### Volume per atom and Fermi velocity computed for a set of crystals that contain platinum

Each of the 11 crystals that contain platinum in the table was calculated with PBEsol in the unnamed plane-wave code, and the table gives the resulting volume per atom and Fermi velocity.

```json
[
  {"crystal": "FeCo2Pt", "structure": "Pmmm", "volume per atom (Å³)": 11.95, "mean Fermi velocity (×10⁵ m/s)": 2.97},
  {"crystal": "FeCoPt2", "structure": "R3m", "volume per atom (Å³)": 13.30, "mean Fermi velocity (×10⁵ m/s)": 3.15},
  {"crystal": "Ti2PtRh", "structure": "P4/mmm", "volume per atom (Å³)": 14.94, "mean Fermi velocity (×10⁵ m/s)": 3.37},
  {"crystal": "PtIr", "structure": "WC type", "volume per atom (Å³)": 14.62, "mean Fermi velocity (×10⁵ m/s)": 3.38},
  {"crystal": "Al2PtMo", "structure": "P4/mmm", "volume per atom (Å³)": 14.45, "mean Fermi velocity (×10⁵ m/s)": 3.61},
  {"crystal": "AuPt", "structure": "CsCl type", "volume per atom (Å³)": 16.02, "mean Fermi velocity (×10⁵ m/s)": 4.82},
  {"crystal": "Al2PtIr", "structure": "Heusler", "volume per atom (Å³)": 13.89, "mean Fermi velocity (×10⁵ m/s)": 5.08},
  {"crystal": "NbPtMo2", "structure": "P4/mmm", "volume per atom (Å³)": 15.67, "mean Fermi velocity (×10⁵ m/s)": 5.19},
  {"crystal": "PtW", "structure": "R-3m", "volume per atom (Å³)": 15.21, "mean Fermi velocity (×10⁵ m/s)": 6.09},
  {"crystal": "PtSiGe", "structure": "half-Heusler", "volume per atom (Å³)": 16.77, "mean Fermi velocity (×10⁵ m/s)": 8.66},
  {"crystal": "ZnPtTeSe", "structure": "P4/mmm", "volume per atom (Å³)": 19.81, "mean Fermi velocity (×10⁵ m/s)": 9.78}
]
```

The highest Fermi velocity in the table belongs to ZnPtTeSe (9.78 ×10⁵ m/s), the lowest to FeCo2Pt (2.97 ×10⁵ m/s). In most pairs of crystals, the one with the larger volume per atom also has the higher Fermi velocity. A departure from this pattern is seen for Ti2PtRh and Al2PtIr. Their volumes per atom are 14.94 Å³ and 13.89 Å³, so Ti2PtRh has the larger volume per atom, but the Fermi velocities are 3.37 ×10⁵ m/s and 5.08 ×10⁵ m/s, so the Fermi velocity of Ti2PtRh is lower.